The table lists the band gap and ionisation energy of 6 films with (10-10) faces. All values were calculated with MS2 in VASP 6.6.1. All structures had been relaxed with PBEsol first. That is a different method from the one used here.

```
crystal,crystal structure,film,band gap (eV),ionisation energy (eV)
SiC(10-10),P6_3mc,"8.0 Å, H-capped",3.12,5.321
Cd3Se2S(10-10),–,"11 Å, S at the surface",1.59,5.992
AlSb(10-10),wurtzite,11.3 Å,1.28,5.094
CdSe(10-10),wurtzite,18.7 Å,1.28,5.818
Cd3TeSe2(10-10),–,"11 Å, Te at the surface",1.00,5.189
ScAlN2(10-10),R-3m,5.3 Å,0.46,4.477
```

Crystals with a larger band gap mostly have a higher ionisation energy. SiC(10-10) is an exception. Its band gap is larger than that of Cd3Se2S(10-10) (3.12 eV against 1.59 eV). But its ionisation energy is lower: 5.321 eV against 5.992 eV. The band gap ranges from 0.46 eV for ScAlN2(10-10) to 3.12 eV for SiC(10-10).